Computed values for crystals of space group I-42m that contain tellurium: band gap and formation energy

The table below gives the band gap and formation energy of 6 crystals of space group I-42m that contain tellurium, calculated with PBEsol in Quantum ESPRESSO.

```json
[
  {"crystal": "MgZn2HgTe4", "band gap (eV)": 0.93, "formation energy (eV/atom)": -0.4149},
  {"crystal": "AlCd2AgTe4", "band gap (eV)": 0.85, "formation energy (eV/atom)": -0.3247},
  {"crystal": "MgHg3Te4", "band gap (eV)": 0.00, "formation energy (eV/atom)": -0.2866},
  {"crystal": "ZnCu2SiTe4", "band gap (eV)": 0.17, "formation energy (eV/atom)": -0.1135},
  {"crystal": "ZnAu2SnTe4", "band gap (eV)": 0.00, "formation energy (eV/atom)": -0.0883},
  {"crystal": "CdAu2GeTe4", "band gap (eV)": 0.00, "formation energy (eV/atom)": -0.0471}
]
```

Where the formation energy is higher, the band gap is generally smaller. The tendency does not hold for ZnCu2SiTe4 and MgHg3Te4. Here the crystal with the higher formation energy, ZnCu2SiTe4 (−0.1135 eV/atom against −0.2866 eV/atom), has the larger band gap (0.17 eV against 0.00 eV). With PBEsol, calculated band gaps tend to fall below the measured values.